# Survey of density, mean nearest-neighbour distance and band gap in crystals that contain lead

This table collects the density, mean nearest-neighbour distance and band gap of 10 crystals that contain lead. The values come from PBE+D3(BJ) calculations carried out in VASP. Unlike the other columns, the mean atomic mass requires no calculation, only the formula.

| crystal | structure | density (g/cm³) | mean atomic mass (u) | mean nearest-neighbour distance (Å) | band gap (eV) |
|---|---|---|---|---|---|
| Hg2PbI6 | R3m | 6.713 | 152 | 3.11 | 1.11 |
| Sr2CaPbO | P4/mmm | 5.680 | 88 | 2.71 | 0.00 |
| Mg2PbN2 | P-3m1 | 6.553 | 57 | 2.25 | 0.00 |
| HgPbSe2 | P-6m2 | 6.955 | 141 | 2.72 | 0.00 |
| BePbN2 | P-6m2 | 7.022 | 61 | 1.99 | 0.00 |
| Cd2PbI6 | R3m | 5.901 | 133 | 3.08 | 1.87 |
| VSnPbC | Pmm2 | 7.567 | 97 | 2.24 | 0.00 |
| ZnPbSe2 | P-6m2 | 5.805 | 108 | 2.58 | 0.15 |
| Zn2PbI6 | R3m | 5.915 | 122 | 2.98 | 1.38 |
| Mg2PbBr6 | R3m | 4.678 | 82 | 2.81 | 2.72 |

The mean nearest-neighbour distance ranges from 1.99 Å for BePbN2 to 3.11 Å for Hg2PbI6. Where the band gap is larger, the mean nearest-neighbour distance is mostly larger too. Mg2PbBr6 and Hg2PbI6 depart from this. Mg2PbBr6 has the larger band gap (2.72 eV against 1.11 eV), yet its mean nearest-neighbour distance is smaller (2.81 Å against 3.11 Å). The mean nearest-neighbour distance increases at every step along Zn2PbI6 2.98 Å, Cd2PbI6 3.08 Å, Hg2PbI6 3.11 Å, where a single element is replaced by the one below it in the same group.